For this part of the report, 8 crystals of three elements were calculated with PBEsol in Quantum ESPRESSO, and their shear modulus and maximum zone-centre phonon frequency without LO shift are given in the table.

```
crystal      structure  shear modulus (GPa)  max. phonon at Γ, no LO shift (cm⁻¹)
MnCoS     half-Heusler                 19.1                                   283
Li2MgPb        Heusler                 20.1                                   318
ZnCdSe2          P-4m2                 20.6                                   202
Ca4Te3Se         Pm-3m                 27.2                                   190
LiZnSb    half-Heusler                 29.9                                   296
ScSbO4        I4_1/amd                 38.3                                   816
BPC2              Pmm2                261.8                                  1025
BPC2            P222_1                264.4                                  1018
```

The highest shear modulus in the table was found for BPC2 (P222_1), at 264.4 GPa, while the lowest shear modulus was that of MnCoS, at 19.1 GPa. When the crystals were compared, those with a higher shear modulus mostly also had a higher maximum zone-centre phonon frequency without LO shift. An exception to this was Ca4Te3Se: its shear modulus (27.2 GPa) was higher than that of MnCoS (19.1 GPa), but its maximum zone-centre phonon frequency without LO shift (190 cm⁻¹) was lower than that of MnCoS (283 cm⁻¹).